Using VASP 6.6.1 with PBE+U, we calculated the maximum atomic spin moment, formation energy and volume per atom of 10 crystals that contain lutetium. Here are the numbers. The mean atomic mass in the table comes straight from the formula, not from the calculations.

| crystal | structure | max. spin moment of an atom (μB) | formation energy (eV/atom) | volume per atom (Å³) | mean atomic mass (u) |
|---|---|---|---|---|---|
| Lu3YV4O16 | C222 | 0.0 | -3.213 | 13.23 | 44.73 |
| LuSc2Mn3O9 | P6_3cm | 3.8 | -3.032 | 11.67 | 38.25 |
| Na3LuV2O8 | P2_1/c | 0.0 | -2.710 | 14.05 | 33.84 |
| GdLu4In4Pd2 | Pbam | 7.0 | -0.687 | 23.76 | 139.02 |
| Lu3ScV4O12 | Pm | 1.8 | -3.292 | 11.09 | 48.28 |
| Na4LuCrO5 | Cmcm | 2.9 | -2.171 | 13.95 | 36.27 |
| RbLuV2O7 | P4/mmm | 0.0 | -2.675 | 13.29 | 43.12 |
| Gd2LuRu4Ge4 | Immm | 6.9 | -0.536 | 18.27 | 107.66 |
| SrLuNi4O7 | Cmc2_1 | 2.0 | -1.904 | 13.14 | 46.87 |
| LiLu4FeO8 | Cmmm | 4.2 | -3.196 | 11.23 | 63.62 |

The largest volume per atom in the table belongs to GdLu4In4Pd2 (23.76 Å³), and the smallest to Lu3ScV4O12 (11.09 Å³). As a rule of thumb for this table, the higher the formation energy, the larger the volume per atom, although the trend is not strict. For SrLuNi4O7 against Na3LuV2O8 it works the other way: the higher formation energy belongs to SrLuNi4O7 (-1.904 eV/atom against -2.710 eV/atom), but the volume per atom of SrLuNi4O7 is smaller (13.14 Å³ against 14.05 Å³).